Listed here are densities of states near the Fermi level for 9 crystals of space group I4/m. They were obtained from calculations with VASP 6.6.1 at the optB88-vdW level. The calculations were performed on structures previously relaxed with PBEsol. The column of mean atomic mass is included for reference and is determined by composition alone.

```
crystal    DOS within 0.2 eV of the Fermi level (states/eV per atom)  mean atomic mass (u)
Li4GaH4                                                         0.09                  11.3
Li4InH4                                                         0.10                  16.3
Li4RhH4                                                         0.14                  15.0
Li4BiH4                                                         0.20                  26.8
Sr2TiNbO6                                                       0.22                  41.2
Sr2HfTaO6                                                       0.22                  63.1
Sr2ZrRuO6                                                       0.27                  46.4
Sr2HfRuO6                                                       0.28                  55.1
Sr2RuSnO6                                                       0.50                  49.1
```

- Sr2RuSnO6 has the highest density of states near the Fermi level in this set (0.50 states/eV per atom). The lowest value is that of Li4GaH4 (0.09 states/eV per atom).
- There is a tendency for the density of states near the Fermi level to be higher in crystals whose mean atomic mass is higher, with some exceptions.
- Sr2HfTaO6 and Sr2RuSnO6 do not follow this tendency. Sr2HfTaO6 has the higher mean atomic mass (63.1 u against 49.1 u), but its density of states near the Fermi level (0.22 states/eV per atom) is lower than that of Sr2RuSnO6 (0.50 states/eV per atom).
- Splitting the table by whether the crystals contain ruthenium gives mean densities of states near the Fermi level of 0.35 states/eV per atom for those 3 crystals and 0.16 states/eV per atom for the others.

Not all of these crystals are known to be obtainable, and calculations of this kind cannot settle this. Some exist only on paper.